Calculated values of mean nearest-neighbour distance, shear modulus and bulk modulus are tabulated for 10 crystals of space group C2/m. The method is PET-OMAD-S and the program UPET.

| crystal | mean nearest-neighbour distance (Å) | shear modulus (GPa) | bulk modulus (GPa) |
|---|---|---|---|
| ZnIn | 2.852 | 14.2 | 52 |
| GeSn4PbSe6 | 2.903 | 25.8 | 54 |
| AgAuPd6Sn4 | 2.709 | 26.6 | 137 |
| Cu2AuSn3 | 2.632 | 30.2 | 86 |
| MgSb2O6 | 1.948 | 46.7 | 98 |
| Zr6Al5Ga | 2.945 | 50.9 | 103 |
| Pd2Pt3 | 2.733 | 50.9 | 241 |
| Hf2W5N7 | 2.146 | 109.1 | 305 |
| Ta3WO8 | 1.996 | 110.3 | 268 |
| VWSi4 | 2.557 | 153.6 | 195 |

Of all the entries, VWSi4 has the highest shear modulus, at 153.6 GPa. The lowest is that of ZnIn, at 14.2 GPa. On the whole, the bulk modulus is higher where the shear modulus is higher. Compare MgSb2O6 with AgAuPd6Sn4: the shear modulus is 46.7 GPa and 26.6 GPa respectively, so MgSb2O6 has the higher shear modulus, yet its bulk modulus is lower (98 GPa against 137 GPa). The tendency also fails for VWSi4 and Hf2W5N7. Although VWSi4 has the higher shear modulus of the two (153.6 GPa, against 109.1 GPa for Hf2W5N7), its bulk modulus is lower: 195 GPa as opposed to 305 GPa.